### Crystals that contain tin: Fermi velocities

Logged here are 18 crystals that contain tin with their Fermi velocities, computed at the PW91 level using FLEUR MaX-R8.1. Before these calculations, all structures were relaxed with PBE. The column of mean atomic mass comes from the chemical formula, not from the calculations.

```
crystal,mean atomic mass (u),mean Fermi velocity (×10⁵ m/s)
CuAgSn2 (P-3m1),102,10.2
CuAgPtSn (F-43m),121,9.1
Si2Sn (P6/mmm),58,10.8
TiFeSn (half-Heusler),74,2.1
SiSn (P-3m1),73,4.3
NiAuSn2 (P-3m1),123,7.1
SnSe (NiAs type),99,5.8
Li2CuSn (Heusler),49,10.2
NiAg2Sn (Heusler),98,6.0
Pt3Sn (Cu3Au type),176,3.0
AuSn (NiAs type),158,11.3
AuPtSn2 (P-3m1),157,7.2
AuRhSn2 (P-3m1),134,7.8
GeSn (NiAs type),96,9.2
CuPdPtSn (F-43m),121,8.5
NiAgSn2 (P-3m1),101,7.5
Ag2AuSn (Heusler),133,10.7
GaSnPbH (P3m1),99,5.7
```

- Of the crystals listed, AuSn has the highest Fermi velocity, at 11.3 ×10⁵ m/s, whilst TiFeSn has the lowest, at 2.1 ×10⁵ m/s.
- Sorting by Fermi velocity does not bring the mean atomic mass into any recognisable order here.
- The 4 crystals that contain copper have a mean Fermi velocity of 9.5 ×10⁵ m/s, against 7.0 ×10⁵ m/s for the others.
- Si2Sn and Ag2AuSn have almost the same Fermi velocity (10.8 ×10⁵ m/s and 10.7 ×10⁵ m/s), yet their values of mean atomic mass differ clearly: 58 u against 133 u.